## Crystals of four elements: band gap and effective hole mass

We ran r2SCAN+rVV10 calculations in VASP 6.6.1 for 6 crystals of four elements. The table shows the resulting band gap and effective hole mass. All crystal structures had been relaxed with r2SCAN+D3(BJ) before these calculations. The mean atomic mass was not computed. It is taken from each formula.

```
crystal           band gap (eV)  hole mass (mₑ)  mean atomic mass (u)
ScBiSb2Te6 (R3m)            0.7             0.3                   126
BiSbTeSe2 (R3m)             0.8             0.3                   123
Sc4Bi2Te8Se (Cm)            0.8             0.5                   113
LuBiS2O (P4/nmm)            1.0             0.2                    93
GaInSeS (R3m)               1.3             0.3                    74
Al4B4AsN7 (Pmm2)            1.5             0.4                    20
```

The mean atomic mass and the band gap mostly run against each other: a higher mean atomic mass usually means a smaller band gap. Across the table, the band gap ranges from 0.7 eV for ScBiSb2Te6 to 1.5 eV for Al4B4AsN7.

Whether every crystal here can be made is not clear from these calculations. Some are hypothetical.